# Formation energy and mean nearest-neighbour distance of crystals of space group Pmm2

The table below lists the formation energy and mean nearest-neighbour distance of 14 crystals of space group Pmm2, calculated with PBEsol in CP2K. Keep in mind that the mean atomic mass comes straight from the formula, not from the calculations.

<table>
<tr><th>crystal</th><th>formation energy (eV/atom)</th><th>mean nearest-neighbour distance (Å)</th><th>mean atomic mass (u)</th></tr>
<tr><td>InAu3</td><td>-0.0988</td><td>2.89</td><td>176</td></tr>
<tr><td>AgAu3</td><td>-0.0307</td><td>2.85</td><td>175</td></tr>
<tr><td>SnPb3TeSe2S</td><td>-0.5110</td><td>3.03</td><td>132</td></tr>
<tr><td>RhRu3</td><td>0.0078</td><td>2.64</td><td>102</td></tr>
<tr><td>TaWCN</td><td>-0.7533</td><td>2.18</td><td>98</td></tr>
<tr><td>Ta2ReMoP4</td><td>-0.7102</td><td>2.46</td><td>96</td></tr>
<tr><td>CuRu3</td><td>0.2446</td><td>2.58</td><td>92</td></tr>
<tr><td>TaMoCN</td><td>-0.7597</td><td>2.19</td><td>76</td></tr>
<tr><td>TaCrCN</td><td>-0.6128</td><td>2.09</td><td>65</td></tr>
<tr><td>Ba2TiSnO6</td><td>-2.6836</td><td>2.14</td><td>54</td></tr>
<tr><td>ScInN2</td><td>-0.9612</td><td>2.25</td><td>47</td></tr>
<tr><td>TiWO5</td><td>-2.5291</td><td>1.81</td><td>45</td></tr>
<tr><td>Sr2ZrTiO6</td><td>-3.2942</td><td>2.09</td><td>41</td></tr>
<tr><td>KLaTi2O6</td><td>-3.1432</td><td>2.08</td><td>37</td></tr>
</table>

In general, where the mean atomic mass is higher, the mean nearest-neighbour distance is larger too, with some exceptions. TaWCN and CuRu3 go against this: TaWCN has a mean atomic mass of 98 u and CuRu3 one of 92 u, but the mean nearest-neighbour distance is 2.18 Å for TaWCN and 2.58 Å for CuRu3, so that of TaWCN is smaller. The series TaCrCN 2.09 Å, TaMoCN 2.19 Å, TaWCN 2.18 Å shows no steady trend in the mean nearest-neighbour distance down the group. Of all the crystals listed, SnPb3TeSe2S comes out with the largest mean nearest-neighbour distance (3.03 Å), while TiWO5 has the smallest (1.81 Å).